The following values of band gaps were calculated for 7 crystals of space group P3m1 that contain sulfur with r2SCAN+rVV10, using VASP. All structures were relaxed with r2SCAN+D3(BJ) before these calculations. The mean atomic mass in the table is taken from the chemical formula, not from the calculations.

| crystal | band gap (eV) | mean atomic mass (u) |
|---|---|---|
| Al8Te4Se3S | 1.21 | 62.20 |
| WMo3Se4S4 | 0.63 | 76.32 |
| Ga8Te4Se3S | 0.54 | 83.57 |
| ReWSe2S2 | 0.00 | 98.69 |
| In8Te4Se3S | 0.38 | 106.12 |
| Hf2TeSe2S | 0.00 | 112.43 |
| Pt4Te3Se3S2 | 0.00 | 122.01 |

Down one group of the periodic table, the series Al8Te4Se3S 1.21 eV, Ga8Te4Se3S 0.54 eV, In8Te4Se3S 0.38 eV shows a band gap that falls step by step. Across the table, the band gap generally falls as the mean atomic mass rises. The tendency does not hold for In8Te4Se3S and ReWSe2S2. The mean atomic mass of In8Te4Se3S is higher, 106.12 u against 98.69 u, but its band gap, 0.38 eV, is larger than that of ReWSe2S2, 0.00 eV.